### Films that contain silicon: band gap and electron affinity

r2SCAN calculations in the unnamed plane-wave code gave the band gap and electron affinity listed here for 14 films that contain silicon.

| crystal | crystal structure | film | band gap (eV) | electron affinity (eV) |
|---|---|---|---|---|
| SiGeSnN4(010) | P2_1/m | 4.7 Å | 0.337 | 5.643 |
| WSiO4(110) | I4_1md | 4.3 Å | 0.901 | 5.075 |
| CuSiAsS(11-20) | R3m | 7.5 Å | 0.651 | 4.694 |
| Cu2SiSe3(010) | Cc | 17.4 Å | 0.532 | 4.660 |
| Si3GeSnC3(11-20) | P3m1 | 8.3 Å | 0.350 | 4.262 |
| CdSiBi2(110) | I-42d | 11.5 Å | 0.278 | 4.140 |
| Ag2SiSe3(100) | Cmc2_1 | 12.0 Å | 1.590 | 4.076 |
| Ag2SiTe3(010) | Cmc2_1 | 3.8 Å | 1.463 | 3.825 |
| Si3Ge(11-20) | R3m | 9.7 Å, H-capped | 1.253 | 3.481 |
| SiGe5(010) | Imm2 | 12.1 Å, H-capped | 1.093 | 3.386 |
| HfSiO4(110) | I4_1/amd | 11.7 Å | 5.167 | 3.065 |
| Mg4SiGe(101) | P4/mmm | 7.2 Å | 0.920 | 2.526 |
| ThSiO4(110) | I4_1/amd | 12.6 Å | 4.792 | 2.502 |
| Cs2SiF6(110) | Fm-3m | 6.3 Å | 7.401 | 0.709 |

Where the band gap is larger, the electron affinity is usually smaller. WSiO4(110) goes against this: its band gap is larger than that of CdSiBi2(110) (0.901 eV against 0.278 eV), yet its electron affinity is larger (5.075 eV against 4.140 eV). Of all entries, SiGeSnN4(010) has the largest electron affinity (5.643 eV) and Cs2SiF6(110) the smallest electron affinity (0.709 eV).